We worked through 9 films that contain gallium in VASP 6.6.1, computing the net spin moment per atom and mean nearest-neighbour distance of each with PBEsol, and the results went into the table below.

```
crystal,crystal structure,film,net moment per atom (μB),mean nearest-neighbour distance (Å)
GaFe2N(100),P2_1,12.2 Å,0.522,1.9356
Ga2Fe5B3(001),–,"7 Å, Ga at the surface",0.630,2.0267
Ga2Fe3B10(010),–,"8 Å, Ga at the surface",0.094,1.8277
La2MnGa6(111),–,"10 Å, Ga at the surface",0.224,2.6265
AlGaCo(001),–,"8 Å, Ga at the surface",0.365,2.4889
GaMo4S8(001),F-43m,4.8 Å,0.033,2.3000
La2MnGa3Ge3(111),–,"10 Å, Ge at the surface",0.327,2.6681
GaNi3(111),Cu3Au type,4.1 Å,0.281,2.4201
MgMn2GaGe2(001),–,"13 Å, Ga at the surface",0.727,2.5713
```

For net spin moment per atom, the range ran from 0.033 μB for GaMo4S8(001) up to 0.727 μB for MgMn2GaGe2(001). The mean nearest-neighbour distances and net spin moments per atom in the table did not line up in any clear way.